We run Quantum ESPRESSO with PBEsol on 11 films with (11-20) faces that contain aluminium and report their calculated band gap and mean nearest-neighbour distance in the table.

| crystal | crystal structure | film | band gap (eV) | mean nearest-neighbour distance (Å) |
|---|---|---|---|---|
| Y2Al5In3N10(11-20) | – | 8 Å, Y at the surface | 1.5 | 1.9365 |
| Sc2Al5Ga3N10(11-20) | – | 8 Å, Sc at the surface | 2.3 | 1.8838 |
| AlB2(11-20) | P6/mmm | 7.5 Å | 0.0 | 1.9071 |
| Al7Ni(11-20) | P-6m2 | 5.7 Å | 0.0 | 2.5614 |
| Al2NiAg(11-20) | R-3m | 4.2 Å | 0.0 | 2.5098 |
| LiAlO2(11-20) | R-3m | 7.0 Å | 3.3 | 1.8694 |
| SrAl2(11-20) | P6/mmm | 13.9 Å | 0.0 | 2.8963 |
| GaAlN2(11-20) | P3m1 | 6.3 Å | 2.3 | 1.8444 |
| Al5Ga2In3N10(11-20) | – | 8 Å, Ga at the surface | 1.3 | 1.9020 |
| Al3B5Sb2N10(11-20) | – | 7 Å, Sb at the surface | 2.0 | 1.6192 |
| Al2O3(11-20) | R-3c | 9.5 Å | 3.3 | 1.8299 |

Of all entries, SrAl2(11-20) has the largest mean nearest-neighbour distance, at 2.8963 Å, and Al3B5Sb2N10(11-20) has the smallest, at 1.6192 Å. Where the mean nearest-neighbour distance is larger, the band gap is usually smaller. One exception involves LiAlO2(11-20) and Al3B5Sb2N10(11-20). The mean nearest-neighbour distance of LiAlO2(11-20) is larger (1.8694 Å against 1.6192 Å), but its band gap is larger (3.3 eV against 2.0 eV). Y2Al5In3N10(11-20) and AlB2(11-20) have nearly the same mean nearest-neighbour distance (1.9365 Å and 1.9071 Å) but clearly different values of the band gap (1.5 eV and 0.0 eV).